The table below lists the distance to the site's neighbours and density of states near the Fermi level of 9 point defects in crystals that contain titanium, which we calculate with PBE in VASP 6.6.1.

```
crystal     crystal structure                      defect  mean distance to neighbours (Å)  DOS within 0.4 eV of the Fermi level (states/eV per atom)
Ti                        hcp                    4.17% Mg                           2.9378                                                      1.252
Ti3Ir                   Pm-3n  Pd-doped, cell of 32 atoms                           2.8346                                                      1.329
HfTiSi2                P2_1/m                      25% Al                           2.6952                                                      0.452
TiSi                     Pnma                      25% Ta                           2.6527                                                      0.454
TiAl4Cu                P4/nmm   V-doped, cell of 24 atoms                           2.6447                                                      0.667
TiNiPt2Si4                 Pm                      25% Al                           2.5960                                                      0.471
TiCoSi                  P-62m                    11.1% As                           2.5286                                                      0.774
Ti4AlN5                  R-3m                     6.67% O                           2.2135                                                      0.340
TiIrO4                   Cmmm  In-doped, cell of 24 atoms                           2.1417                                                      0.381
```

The distance to the site's neighbours ranges from 2.1417 Å for In-doped TiIrO4 to 2.9378 Å for Ti with 4.17% Mg. In most cases, a crystal with a higher density of states near the Fermi level also has a larger distance to the site's neighbours. An exception is TiCoSi with 11.1% As: its density of states near the Fermi level of 0.774 states/eV per atom is higher than that of HfTiSi2 with 25% Al (0.452 states/eV per atom), while its distance to the site's neighbours of 2.5286 Å is smaller than that of HfTiSi2 with 25% Al (2.6952 Å).